Results for crystals that contain nitrogen: effective electron mass and band gap

Below are the effective electron mass and band gap of 11 crystals that contain nitrogen. They were calculated, not measured. The method was PW91, and the program was VASP. The crystal structures had been relaxed with PBEsol before these calculations. Unlike the other columns, the mean atomic mass is fixed by the formula.

| crystal | mean atomic mass (u) | electron mass (mₑ) | band gap (eV) |
|---|---|---|---|
| Sn3N4 (P31c) | 58.9 | 0.1 | 0.4 |
| AlGaIn6N8 (Cm) | 56.1 | 0.1 | 0.5 |
| YSc4InN6 (Pm) | 39.0 | 0.3 | 0.5 |
| ScAlIn4N6 (P3m1) | 51.3 | 0.1 | 0.7 |
| ScAlAsN (P3m1) | 40.2 | 0.9 | 0.9 |
| Sc4GaInN6 (Pm) | 37.4 | 0.4 | 1.1 |
| Ge3N4 (P6_3/m) | 39.1 | 0.2 | 2.0 |
| Ti2N2O (Cmc2_1) | 27.9 | 0.9 | 2.1 |
| ZrSi3Ge2N8 (Pm) | 30.9 | 0.5 | 2.5 |
| ScAl4InN6 (Cm) | 29.3 | 0.3 | 2.9 |
| ScAlN2 (R3m) | 25.0 | 1.9 | 3.0 |

Sorted by band gap, the table starts with Sn3N4 at 0.4 eV. It ends with ScAlN2 at 3.0 eV. In most pairs of crystals, the one with the higher mean atomic mass has the smaller band gap. Compare ScAlAsN with YSc4InN6. ScAlAsN has the higher mean atomic mass of the two, 40.2 u against 39.0 u. Its band gap is still larger, 0.9 eV against 0.5 eV. This pair is an exception. Compare YSc4InN6 with Ge3N4. Their mean atomic masses nearly match, 39.0 u against 39.1 u. Their band gaps, 0.5 eV and 2.0 eV, are clearly apart.